I ran PW91 calculations in ABINIT on 9 crystals that contain oxygen, and the table below collects their minimum direct gaps. The crystal structures were relaxed beforehand with PBE. I took the mean atomic mass from the formula, not from the calculations.

| crystal | mean atomic mass (u) | minimum direct gap (eV) |
|---|---|---|
| SrZrO3 (P4mm) | 45.37 | 3.676 |
| Ba2YNbO6 (Fm-3m) | 55.25 | 3.010 |
| Ta2O5 (Cmmm) | 63.13 | 2.836 |
| ZrHfTi2O8 (C222) | 41.12 | 2.244 |
| HfTiO4 (Cmmm) | 48.39 | 2.219 |
| BaNbAsO6 (P312) | 44.57 | 2.031 |
| SrSc2HfO6 (P4/mmm) | 45.20 | 1.737 |
| In2O3 (R3m) | 55.53 | 0.746 |
| SrSnBi2O6 (R32) | 72.03 | 0.675 |

Of all entries, SrZrO3 shows the largest minimum direct gap, 3.676 eV. At the other end is SrSnBi2O6, with 0.675 eV. Across this table, knowing the mean atomic mass says little about the minimum direct gap. I note that SrZrO3 and SrSc2HfO6 are close in mean atomic mass, 45.37 u versus 45.20 u, yet far apart in minimum direct gap, 3.676 eV versus 1.737 eV.